We calculated the density of states near the Fermi level and Fermi velocity of 9 crystals of space group R3m that contain arsenic with PBE in SIESTA. The table collects the results. The mean atomic mass is not computed but derived from the chemical formula.

| crystal | DOS within 0.2 eV of the Fermi level (states/eV per atom) | mean atomic mass (u) | mean Fermi velocity (×10⁵ m/s) |
|---|---|---|---|
| NiAgAsBr | 0.68 | 80.3 | 3.169 |
| ZnPbAsP | 0.18 | 94.6 | 4.465 |
| NiAgAsI | 0.67 | 92.1 | 3.552 |
| NiSnAs2 | 0.66 | 81.8 | 4.948 |
| MgRuAs2 | 0.95 | 68.8 | 3.181 |
| ZnPtAs2 | 0.53 | 102.6 | 5.708 |
| ZnSiAsP | 0.26 | 49.8 | 3.947 |
| MgReAs2 | 1.00 | 90.1 | 2.393 |
| MgIrAs2 | 0.54 | 91.6 | 4.643 |

In general, the density of states near the Fermi level is lower for crystals whose Fermi velocity is higher. NiSnAs2 runs against this tendency: its Fermi velocity is higher than that of ZnSiAsP (4.948 ×10⁵ m/s vs. 3.947 ×10⁵ m/s), but its density of states near the Fermi level is higher (0.66 states/eV per atom vs. 0.26 states/eV per atom).